The table below holds the Grüneisen parameter and transverse speed of sound of 13 crystals that contain aluminium, obtained from PET-OMAD-S calculations performed in UPET. The mean atomic mass requires no calculation, as the formula determines it.

| crystal | structure | mean atomic mass (u) | Grüneisen parameter at 300 K | transverse speed of sound (km/s) |
|---|---|---|---|---|
| Sc2AlNi3 | P-3m1 | 49 | 1.866 | 2.769 |
| Al4AsP3 | R3m | 34 | 0.487 | 3.886 |
| Al3InP4 | R3m | 40 | 0.487 | 3.502 |
| AlIn2Sb2As | I-4m2 | 96 | 0.770 | 2.157 |
| Al2PN | P3m1 | 25 | 0.777 | 4.055 |
| Al3Ru4Si | Im-3m | 64 | 2.002 | 3.658 |
| Ti3AlC | Pm-3m | 37 | 1.097 | 4.636 |
| AlRu | P2_13 | 64 | 1.845 | 3.146 |
| Al2Cu | Cmcm | 39 | 2.419 | 2.695 |
| Al3BP4 | P-43m | 27 | 0.529 | 4.541 |
| AlGaAu | half-Heusler | 98 | 1.791 | 1.484 |
| InAlN2 | P3m1 | 42 | 0.647 | 3.598 |
| Ba2NbAlO6 | Fm-3m | 49 | 1.710 | 3.852 |

A higher transverse speed of sound mostly goes with a lower mean atomic mass. The trend does not hold for Al3Ru4Si and Al2Cu. Although the transverse speed of sound of Al3Ru4Si is higher (3.658 km/s versus 2.695 km/s), its mean atomic mass, 64 u, is higher than that of Al2Cu, 39 u. The 4 crystals that contain phosphorus have a mean transverse speed of sound of 3.996 km/s, the others one of 3.111 km/s.